Calculated volume per atom and density of crystals of space group R-3m that contain zinc

The following table covers 11 crystals of space group R-3m that contain zinc. Their volume per atom and density are not measured values but results of LDA calculations that I carried out with VASP. Unlike the other columns, the mean atomic mass was not calculated but derived from the formula of each crystal. Measured volumes are usually slightly larger than those from LDA, and the calculated densities are accordingly slightly too high.

| crystal | mean atomic mass (u) | volume per atom (Å³) | density (g/cm³) |
|---|---|---|---|
| ZnPd | 86 | 13.786 | 10.347 |
| ZnCu | 64 | 11.943 | 8.963 |
| ZnGeN2 | 42 | 9.272 | 7.433 |
| ZnCu3 | 64 | 11.450 | 9.283 |
| Mg3ZnC4N8 | 19 | 10.357 | 2.990 |
| Nb6Zn7 | 78 | 14.739 | 8.797 |
| ZnAu | 131 | 15.212 | 14.319 |
| ZnAu3 | 164 | 15.929 | 17.104 |
| MgZn3C4N8 | 24 | 10.199 | 3.872 |
| ZnAg3 | 97 | 15.464 | 10.443 |
| Li2Zn4PdPt | 72 | 13.113 | 9.132 |

A larger volume per atom usually goes together with a higher mean atomic mass in this table. The tendency does not hold for Mg3ZnC4N8 and ZnGeN2. The volume per atom is 10.357 Å³ for Mg3ZnC4N8 and 9.272 Å³ for ZnGeN2, so it is larger for Mg3ZnC4N8, whereas the mean atomic mass of Mg3ZnC4N8 (19 u) is lower than that of ZnGeN2 (42 u). The volume per atom ranges from 9.272 Å³ for ZnGeN2 to 15.929 Å³ for ZnAu3. Each step down the group in ZnCu3 11.450 Å³, ZnAg3 15.464 Å³, ZnAu3 15.929 Å³ brings an increase in volume per atom.